Crystals that contain antimony: volume per atom and density of states near the Fermi level

With VASP, the volume per atom and density of states near the Fermi level were computed at the LDA level for 20 crystals that contain antimony, which are collected in the following table.

| crystal | volume per atom (Å³) | DOS within 0.2 eV of the Fermi level (states/eV per atom) |
|---|---|---|
| Ni3Cu3Sb2 (Pmm2) | 12.841 | 0.52 |
| Ni6SbTe2 (I4mm) | 14.455 | 0.67 |
| Hf2Be2AlSb (P-6m2) | 15.724 | 0.17 |
| Ni3Sn2Sb2 (Cm) | 17.363 | 0.40 |
| AlBSbAs (R3m) | 18.809 | 0.34 |
| VSb2 (I4/mcm) | 19.172 | 0.84 |
| MgMn2BiSb (P3m1) | 19.330 | 1.12 |
| Ag2Au2PdSb (P-4m2) | 19.914 | 0.41 |
| MnCdSb2S2 (Pm) | 20.258 | 0.49 |
| GaInSbN (P3m1) | 20.834 | 0.21 |
| GaBSb2 (P3m1) | 22.367 | 0.10 |
| GaBSb2 (R3m) | 22.485 | 0.06 |
| AlSb (rock salt) | 22.814 | 0.55 |
| MgZrSb2 (R-3m) | 24.467 | 0.37 |
| Al3Sb2As5 (R3m) | 25.498 | 0.27 |
| BaMn2BiSb (P3m1) | 27.141 | 0.50 |
| Mg2PbSbBr3 (P4/mmm) | 28.306 | 0.14 |
| BiSb6 (C2/m) | 29.001 | 0.50 |
| NaSbP2 (Fd-3m) | 45.133 | 0.89 |
| KSbP2 (Fd-3m) | 45.267 | 0.89 |

When the crystals are ordered by volume per atom, the values of the density of states near the Fermi level show no clear trend. The largest volume per atom in the table is found for KSbP2 (45.267 Å³), the smallest for Ni3Cu3Sb2 (12.841 Å³). The volume per atom of AlBSbAs is 18.809 Å³ and that of VSb2 is 19.172 Å³, so the two are close in this respect. Their density of states near the Fermi level, however, is 0.34 states/eV per atom and 0.84 states/eV per atom respectively. The average volume per atom differs between the 3 crystals that contain nickel (14.886 Å³) and the rest of the table (25.089 Å³).

Calculations of this kind do not show whether all of these crystals can be made. Some of them exist only on paper.